Computed values of formation energy and volume per atom for crystals of three elements

Calculations with PET-MAD-S 1.6 in UPET give the formation energy and volume per atom listed below for 6 crystals of three elements.

| crystal | structure | formation energy (eV/atom) | volume per atom (Å³) |
|---|---|---|---|
| CaMgH4 | P4/mmm | -0.36 | 10.683 |
| Sc4GaN5 | I4/m | -1.79 | 10.984 |
| GaIn3P4 | Cmmm | -0.07 | 19.884 |
| SrHfN2 | R-3m | -1.65 | 14.148 |
| YHSe | P-6m2 | -1.65 | 16.651 |
| TaVN | P4/nmm | -1.01 | 11.546 |

The volume per atom ranges from 10.683 Å³ for CaMgH4 to 19.884 Å³ for GaIn3P4. No clear connection between the formation energy and the volume per atom can be seen among these crystals.